Computed values for crystals of space group R-3m: Fermi velocity and density of states near the Fermi level

In FLEUR, we ran PBEsol calculations on 13 crystals of space group R-3m. The table holds the resulting Fermi velocity and density of states near the Fermi level. The structures used here were not relaxed with the same method. They had been relaxed with r2SCAN first. Do not count the mean atomic mass among the results. You can work it out from the formula.

| crystal | mean Fermi velocity (×10⁵ m/s) | DOS within 0.2 eV of the Fermi level (states/eV per atom) | mean atomic mass (u) |
|---|---|---|---|
| MgTi | 2.6 | 0.86 | 36.09 |
| TiMoN2 | 5.3 | 0.55 | 42.96 |
| ZrNbN2 | 8.2 | 0.37 | 53.04 |
| MgZr | 4.2 | 0.60 | 57.76 |
| NbCu | 5.3 | 0.87 | 78.23 |
| NiRu | 3.6 | 1.36 | 79.88 |
| TiMo3 | 5.2 | 0.82 | 83.93 |
| MgHf | 3.8 | 0.66 | 101.40 |
| Cd2SbBr | 7.0 | 0.27 | 106.62 |
| ZnCdTe2 | 5.5 | 0.48 | 108.25 |
| In2TeSe | 7.9 | 0.49 | 109.05 |
| InAg | 11.5 | 0.37 | 111.34 |
| IrRu | 6.9 | 0.91 | 146.64 |

Now compare Fermi velocity and density of states near the Fermi level. Crystals with a higher Fermi velocity mostly have a lower density of states near the Fermi level. This is a tendency, not a strict rule. Not every pair follows the trend. For IrRu the Fermi velocity is 6.9 ×10⁵ m/s and the density of states near the Fermi level is 0.91 states/eV per atom. For MgZr they are 4.2 ×10⁵ m/s and 0.60 states/eV per atom. So IrRu has the higher Fermi velocity, but its density of states near the Fermi level is higher. Look also at NbCu and MgHf. Here NbCu has the higher Fermi velocity of the two, with 5.3 ×10⁵ m/s against 3.8 ×10⁵ m/s. Still, its density of states near the Fermi level of 0.87 states/eV per atom is higher than the 0.66 states/eV per atom found for MgHf. The values MgTi 2.6 ×10⁵ m/s, MgZr 4.2 ×10⁵ m/s, MgHf 3.8 ×10⁵ m/s come from one group of the periodic table. Only one element changes. Here the Fermi velocity shows no steady trend. The Fermi velocity of Cd2SbBr is 7.0 ×10⁵ m/s. That of IrRu is 6.9 ×10⁵ m/s, almost the same. The density of states near the Fermi level values are 0.27 states/eV per atom and 0.91 states/eV per atom. These differ clearly. Start with the extremes. InAg has the highest Fermi velocity in the table, at 11.5 ×10⁵ m/s. MgTi has the lowest, at 2.6 ×10⁵ m/s.